## The lattice parameter c, density of states near the Fermi level and lattice parameter b of crystals of space group Pmmn that contain silver

Calculated with LDA in SIESTA, the lattice parameter c, density of states near the Fermi level and lattice parameter b of 6 crystals of space group Pmmn that contain silver are set out below.

| crystal | c (Å) | DOS within 0.2 eV of the Fermi level (states/eV per atom) | b (Å) |
|---|---|---|---|
| CuAg | 4.6365 | 0.283 | 4.4059 |
| AgPd | 4.7604 | 0.545 | 4.5528 |
| AgPt | 4.7531 | 0.384 | 4.6719 |
| AgAu | 4.9617 | 0.244 | 4.7173 |
| AlAg3 | 4.9300 | 0.304 | 5.6126 |
| Ag3Sn | 5.0809 | 0.268 | 5.8896 |

The lattice parameters c and lattice parameters b broadly rise together: crystals with a larger lattice parameter c mostly show a larger lattice parameter b. Compare AgPd with AgPt: the lattice parameter c is 4.7604 Å for AgPd and 4.7531 Å for AgPt, so larger for AgPd, whereas the lattice parameter b of AgPd, 4.5528 Å, is smaller than that of AgPt, 4.6719 Å.